## Table of ionisation energy and minimum direct gap for films that contain tellurium

Below are 9 films that contain tellurium. For each one, SIESTA 5.4.2 calculations at the LDA level give the ionisation energy and minimum direct gap shown. Before these calculations, another method, PBE, relaxed the structures.

\begin{tabular}{lrrrr}
\hline
crystal & crystal structure & film & ionisation energy (eV) & minimum direct gap (eV) \\
\hline
Rb2TeCl6(111) & Fm-3m & 12.2 Å & 6.3 & 2.73 \\
ZnTe(11-20) & wurtzite & 8.7 Å & 5.6 & 2.10 \\
ZnCd4Te5(100) & Imm2 & 9.2 Å & 5.4 & 1.47 \\
MgCd3HgTe5(100) & Imm2 & 7.0 Å & 5.3 & 1.39 \\
SnPbTeSe(11-20) & R3m & 4.5 Å & 4.9 & 1.28 \\
Zn2Hg3Te3Se2(11-20) & R3m & 8.9 Å & 5.4 & 1.10 \\
InAuTe2(11-20) & P3m1 & 9.3 Å & 5.1 & 1.02 \\
SnTe(110) & rock salt & 13.6 Å & 4.7 & 0.46 \\
AuGe2SbTe5(11-20) & P3m1 & 4.2 Å & 4.5 & 0.36 \\
\hline
\end{tabular}

Of all entries, Rb2TeCl6(111) shows the highest ionisation energy (6.3 eV) and AuGe2SbTe5(11-20) the lowest (4.5 eV). You can see a tendency for the ionisation energy to be higher where the minimum direct gap is larger. Compare MgCd3HgTe5(100) and Zn2Hg3Te3Se2(11-20): the minimum direct gap is 1.39 eV for MgCd3HgTe5(100) and 1.10 eV for Zn2Hg3Te3Se2(11-20), while the ionisation energy is 5.3 eV and 5.4 eV. So MgCd3HgTe5(100) has the larger minimum direct gap but a lower ionisation energy.